Computed lattice parameter a and maximum zone-centre phonon frequency without LO shift for crystals with the fluorite structure that contain hydrogen

The table below lists the lattice parameter a and maximum zone-centre phonon frequency without LO shift of 9 crystals with the fluorite structure that contain hydrogen, as calculated with r2SCAN in VASP 6.6.1.

```
crystal  a (Å)  max. phonon at Γ, no LO shift (cm⁻¹)
VH2      4.191                               1392.62
TaH2     4.516                               1306.31
ZrH2     4.799                               1230.85
ScH2     4.771                               1225.70
LuH2     4.989                               1215.11
ErH2     5.159                               1157.03
YH2      5.198                               1133.07
AcH2     5.914                                941.66
BaH2     6.327                                769.99
```

Crystals with a larger lattice parameter a tend to have a lower maximum zone-centre phonon frequency without LO shift, although the relation is not strict. The comparison of ZrH2 with ScH2 runs against this tendency. Although the lattice parameter a of ZrH2 is larger, at 4.799 Å compared with 4.771 Å, its maximum zone-centre phonon frequency without LO shift of 1230.85 cm⁻¹ is higher than the 1225.70 cm⁻¹ of ScH2. Of the crystals in the table, VH2 has the highest maximum zone-centre phonon frequency without LO shift, at 1392.62 cm⁻¹, and BaH2 the lowest, at 769.99 cm⁻¹.